The following table gives calculated values of defect formation energy and gap between filled and empty levels for 9 point defects in crystals that contain tin. All calculations used r2SCAN+D3(BJ) and were run in GPAW.

| crystal | crystal structure | defect | defect formation energy (eV) | gap between filled and empty levels (eV) |
|---|---|---|---|---|
| ZrSnSe4 | P-3m1 | Li interstitial, cell of 25 atoms | -1.8 | 0.0 |
| SnSe2 | CdI2 type | H interstitial, cell of 28 atoms | 0.8 | 0.0 |
| HfSnS4 | P-3m1 | S interstitial, cell of 25 atoms | 1.4 | 1.0 |
| HfSnSe4 | P-3m1 | Se vacancy (next to 3 Sn), cell of 23 atoms | 1.7 | 0.4 |
| GeSn3Se4S4 | P-3m1 | Kr interstitial, cell of 37 atoms | 1.7 | 0.6 |
| Sn2SeS3 | Cm | Se vacancy (site 2 of 2), cell of 23 atoms | 1.8 | 0.8 |
| SnSeS | P6_3mc | S-on-Sn antisite, cell of 24 atoms | 2.9 | 1.0 |
| Sn4SeS7 | Cm | Sn vacancy (site 1 of 4), cell of 23 atoms | 3.8 | 1.0 |
| SnS2 | CdI2 type | S-on-Sn antisite, cell of 27 atoms | 4.2 | 1.8 |

As a rule, though not without exception, a crystal with a larger gap between filled and empty levels also has a higher defect formation energy. The trend does not hold for every pair. The S interstitial in HfSnS4 has the larger gap between filled and empty levels (1.0 eV against 0.8 eV), yet its defect formation energy is lower than that of the Se vacancy in Sn2SeS3 (1.4 eV against 1.8 eV). Of the crystals in the table, 6 contain sulfur. Their mean gap between filled and empty levels is 1.0 eV, against 0.1 eV for the others.

The defects are neutral, and their energies refer to atoms exchanged with the pure elements.